Computed Young's modulus, Poisson's ratio and density of crystals that contain cadmium

The table below covers 6 crystals that contain cadmium. Its columns give the Young's modulus, Poisson's ratio and density. None of these values was measured. They come from r2SCAN+D3(BJ)-ATM calculations in the unnamed plane-wave code.

\begin{tabular}{lrrr}
\hline
crystal & Young's modulus (GPa) & Poisson's ratio & density (g/cm³) \\
\hline
MgZn3Cd2O6 (P31m) & 87 & 0.3888 & 5.73 \\
Mg2Zn3CdO6 (P31m) & 108 & 0.3675 & 5.08 \\
CdCl2 (R-3m) & 27 & 0.2865 & 4.05 \\
MgCdSeS (P3m1) & 46 & 0.3614 & 4.05 \\
Mg3ZnCd2Se3S3 (P31m) & 52 & 0.3532 & 3.95 \\
Mg3Zn2CdSe3S3 (P31m) & 57 & 0.3450 & 3.84 \\
\hline
\end{tabular}

The highest density belongs to MgZn3Cd2O6 (5.73 g/cm³). The lowest density belongs to Mg3Zn2CdSe3S3 (3.84 g/cm³). Compare the Poisson's ratio with the density. On the whole, a higher Poisson's ratio comes with a higher density. Compare Mg3ZnCd2Se3S3 with CdCl2. The Poisson's ratio is 0.3532 for Mg3ZnCd2Se3S3 and 0.2865 for CdCl2. By the tendency, you would expect the opposite of what we find: the density of Mg3ZnCd2Se3S3 is lower, 3.95 g/cm³ against 4.05 g/cm³.